Band gaps of crystals that contain indium

RPBE calculations in GPAW gave the band gaps listed here for 12 crystals that contain indium. The geometries come from an earlier relaxation with PBE. The column of mean atomic mass is taken from the formula alone.

| crystal | structure | band gap (eV) | mean atomic mass (u) |
|---|---|---|---|
| Sc3InO6 | R3 | 4.0 | 35 |
| YScAlInO6 | R3 | 3.9 | 37 |
| LuScAlInO6 | R3 | 3.6 | 46 |
| ScInGe2O7 | C2 | 2.9 | 38 |
| AlGaInP3 | Cm | 1.6 | 51 |
| In2O3 | R-3c | 1.0 | 56 |
| Al2In4AsP5 | Pm | 0.9 | 62 |
| AlIn5N6 | P31m | 0.2 | 57 |
| GaInAsN | R3m | 0.0 | 68 |
| ScTaInC | P-3m1 | 0.0 | 88 |
| AlGaInSb3 | P3m1 | 0.0 | 96 |
| In2SbAs | P-4m2 | 0.0 | 107 |

Crystals with a higher mean atomic mass mostly have a smaller band gap. LuScAlInO6 goes against this: its mean atomic mass is higher than that of ScInGe2O7 (46 u against 38 u), yet its band gap is larger (3.6 eV against 2.9 eV). The 5 crystals that contain oxygen average 3.1 eV in band gap, the others 0.4 eV.